Here we compare 6 crystals of space group P-4m2. We calculate their shear modulus, volume per atom and density with PET-MAD-S 1.6, using UPET 0.3.1.

\begin{tabular}{lrrr}
\hline
crystal & shear modulus (GPa) & volume per atom (Å³) & density (g/cm³) \\
\hline
HfWSi4Sn2O16 & 107 & 10.626 & 6.3 \\
HfTaC2 & 81 & 14.850 & 10.7 \\
AlBAs2 & 64 & 18.177 & 4.3 \\
SiGe2Pb & 28 & 26.269 & 6.0 \\
SiSn3 & 23 & 31.232 & 5.1 \\
MgNb6In & 9 & 18.738 & 7.7 \\
\hline
\end{tabular}

The volume per atom and the shear modulus mostly move in opposite directions in this table. Compare SiGe2Pb and MgNb6In. The volume per atom of SiGe2Pb is larger, 26.269 Å³ against 18.738 Å³, but its shear modulus is higher: 28 GPa against 9 GPa. Of all entries, HfWSi4Sn2O16 shows the highest shear modulus (107 GPa), while MgNb6In shows the lowest shear modulus (9 GPa).